Fermi velocity and mean nearest-neighbour distance for crystals of three elements

This table holds Fermi velocity and mean nearest-neighbour distance of 7 crystals of three elements, all worked out by calculation in CP2K 2026.2 with rev-vdW-DF2.

```json
[
  {"crystal": "Zn2AlAg (F-43m)", "mean Fermi velocity (×10⁵ m/s)": 12.57, "mean nearest-neighbour distance (Å)": 2.77},
  {"crystal": "CuHg2Sn (Heusler)", "mean Fermi velocity (×10⁵ m/s)": 11.45, "mean nearest-neighbour distance (Å)": 3.08},
  {"crystal": "Li2GaIr (F-43m)", "mean Fermi velocity (×10⁵ m/s)": 8.13, "mean nearest-neighbour distance (Å)": 2.59},
  {"crystal": "V2SiGe (Pmmm)", "mean Fermi velocity (×10⁵ m/s)": 4.14, "mean nearest-neighbour distance (Å)": 2.51},
  {"crystal": "ZrTaSe2 (P-6m2)", "mean Fermi velocity (×10⁵ m/s)": 2.56, "mean nearest-neighbour distance (Å)": 2.63},
  {"crystal": "NbBrN (P3m1)", "mean Fermi velocity (×10⁵ m/s)": 2.03, "mean nearest-neighbour distance (Å)": 2.29},
  {"crystal": "BaZrO2 (R3m)", "mean Fermi velocity (×10⁵ m/s)": 1.94, "mean nearest-neighbour distance (Å)": 2.18}
]
```

The Fermi velocity and the mean nearest-neighbour distance broadly rise together in this table. Not every pair follows the tendency. Zn2AlAg has a higher Fermi velocity than CuHg2Sn (12.57 ×10⁵ m/s and 11.45 ×10⁵ m/s), but its mean nearest-neighbour distance is smaller (2.77 Å and 3.08 Å). CuHg2Sn has the largest mean nearest-neighbour distance in the table, at 3.08 Å, and BaZrO2 the smallest, at 2.18 Å.